The table that follows gathers 12 crystals that contain germanium together with their minimum direct gaps. The values are not measured but calculated, with RPBE as implemented in GPAW. The atomic positions and cell shapes are those obtained by an earlier relaxation with rev-vdW-DF2. I have included the mean atomic mass for reference. It is taken from the formula, not computed.

| crystal | minimum direct gap (eV) | mean atomic mass (u) |
|---|---|---|
| MgGeO2 (P4/nmm) | 2.2 | 32.23 |
| MgGeO2 (C2/m) | 2.6 | 32.23 |
| GeSnO2 (Cm) | 1.9 | 55.83 |
| Ge2Sn3Se5S5 (P3m1) | 0.5 | 70.44 |
| GeSnSeS (Pmn2_1) | 1.1 | 75.59 |
| GeSe (Pnma) | 0.9 | 75.80 |
| GeSnBi4S8 (C2/m) | 0.6 | 91.70 |
| GePbSeS (Pmn2_1) | 0.5 | 97.72 |
| GeSnTeSe (Pm) | 0.6 | 99.48 |
| GeSnBi4Se8 (C2/m) | 0.3 | 118.50 |
| GeBiSbTe4 (Pm) | 0.3 | 130.54 |
| GeSnBi4Te8 (C2/m) | 0.4 | 146.29 |

The series GeSnBi4S8 0.6 eV, GeSnBi4Se8 0.3 eV, GeSnBi4Te8 0.4 eV, in which only one element changes down a group, shows no consistent rise or fall in the minimum direct gap. There is a tendency, though not a strict one, for the mean atomic mass to decrease as the minimum direct gap increases. A counterexample: GeSe (minimum direct gap 0.9 eV, mean atomic mass 75.80 u) and Ge2Sn3Se5S5 (minimum direct gap 0.5 eV, mean atomic mass 70.44 u). The minimum direct gap of GeSe is larger, yet its mean atomic mass is higher. Among the crystals that contain oxygen, of which there are 3, the minimum direct gap averages 2.2 eV, while among the rest it averages 0.6 eV.